### Cadmium-doped crystals: density of states near the Fermi level, substitution energy and change in volume per atom

This screening covers 6 cadmium-doped crystals. For each crystal, the density of states near the Fermi level, substitution energy and change in volume per atom were computed at the PBEsol level using the unnamed code.

```
crystal,crystal structure,defect,DOS within 0.4 eV of the Fermi level (states/eV per atom),substitution energy (eV),change in volume (%)
AlPt2,Pnma,"Cd-doped, cell of 24 atoms",0.389,2.24,1.67
LiNi2P2,I4/mmm,"Cd-doped, cell of 25 atoms",0.488,1.69,1.82
LiHg3,P6_3/mmc,"Cd-doped, +1.2% biaxial strain in the (0001) plane, cell of 24 atoms",0.282,1.02,1.48
LaIrGe,I4_1md,"Cd-doped, cell of 30 atoms",0.680,0.80,1.07
In3Pd2,P-3m1,"Cd-doped, cell of 30 atoms",0.282,0.21,-0.08
CaYMg4,F-43m,"Cd-doped, cell of 24 atoms",0.791,-0.52,-1.13
```

In this table, change in volume per atom and substitution energy mostly rise together. A few crystals may depart from this. An example against the trend is Cd-doped LiNi2P2. Its change in volume per atom of 1.82 % exceeds the 1.67 % of Cd-doped AlPt2. Its substitution energy of 1.69 eV is nonetheless lower than that of Cd-doped AlPt2, which is 2.24 eV. Of all crystals listed, Cd-doped LiNi2P2 has the largest change in volume per atom (1.82 %). Cd-doped CaYMg4 has the smallest change in volume per atom (−1.13 %).

All defects are neutral. Their energies refer to atoms exchanged with the pure elements.